The table lists 16 crystals that contain manganese with their net spin moments per atom, calculated with PBE in SIESTA. Prior to these calculations, all structures had been relaxed with PBEsol. Values of mean atomic mass follow directly from the chemical formula.

| crystal | mean atomic mass (u) | net moment per atom (μB) |
|---|---|---|
| BaMnAsP (I4/mmm) | 74.54 | 0.000 |
| MnCoNi9Pt (P4mm) | 69.77 | 0.921 |
| ZrMn2 (cubic Laves) | 67.03 | 0.480 |
| MnRhSi (Pnma) | 61.98 | 1.135 |
| Mn3InN (Pm-3m) | 58.73 | 0.720 |
| Sr2HfMnO6 (P4/mmm) | 50.47 | 0.302 |
| Ba2MnCoO6 (P4/mmm) | 48.45 | 0.559 |
| MnAlFe2 (Heusler) | 48.40 | 0.000 |
| VMnB (Fmmm) | 38.90 | 0.166 |
| Sr2MnFeO6 (P4/mmm) | 38.20 | 0.664 |
| SrMnO3 (P6_3/mmc) | 38.11 | 0.600 |
| Mn4FeCuO8 (F-43m) | 33.37 | 0.929 |
| MnB (Pnma) | 32.87 | 0.905 |
| Ti4MnFeO8 (F-43m) | 30.73 | 0.424 |
| NaMnF3 (cubic perovskite) | 26.98 | 0.000 |
| MnAl3O6 (R3) | 23.19 | 0.400 |

Similar mean atomic mass, different net spin moment per atom: VMnB has 38.90 u and 0.166 μB, Sr2MnFeO6 has 38.20 u and 0.664 μB. Sorting by the mean atomic mass gives no clear ordering of the net spin moment per atom.